This table covers 14 crystals of space group R3m. The columns give density, elastic constant C11 and Young's modulus, calculated with SevenNet-l3i5 in SevenNet.

| crystal | density (g/cm³) | C11 (GPa) | Young's modulus (GPa) |
|---|---|---|---|
| TaNb3Co8 | 10.09 | 335.0 | 194.9 |
| Zr2GaNi8Ag | 8.69 | 274.0 | 142.5 |
| Ti2NbCr2N5 | 6.31 | 388.3 | 201.0 |
| ZrNbSiC | 6.15 | 285.3 | 211.4 |
| ZnCdO2 | 5.95 | 146.5 | 69.2 |
| MgSnBi2 | 5.85 | 27.3 | 9.2 |
| Zr5AlSiC3 | 5.61 | 257.4 | 207.0 |
| MgRuN2 | 5.01 | 202.8 | 63.8 |
| B5As4P | 4.71 | 220.6 | 164.1 |
| Ga2In3AsP4 | 4.57 | 110.0 | 88.8 |
| Mg2Zn3TeSe4 | 4.36 | 74.7 | 47.2 |
| Y2ScAl2N5 | 3.99 | 215.7 | 114.7 |
| Zr4SeS7 | 3.79 | 67.7 | 54.5 |
| Al2Ga3AsP4 | 3.60 | 135.1 | 98.4 |

Crystals with a higher density mostly have a higher elastic constant C11 as well. MgSnBi2 does not follow this. Its density is higher than that of Y2ScAl2N5, 5.85 g/cm³ against 3.99 g/cm³. Yet its elastic constant C11 is lower: 27.3 GPa against 215.7 GPa. ZnCdO2 and B5As4P form a further exception. ZnCdO2 has the higher density (5.95 g/cm³, with 4.71 g/cm³ for B5As4P). Its elastic constant C11 is nevertheless lower (146.5 GPa, with 220.6 GPa for B5As4P). TaNb3Co8 has the highest density in the table, 10.09 g/cm³. The lowest density belongs to Al2Ga3AsP4, with 3.60 g/cm³.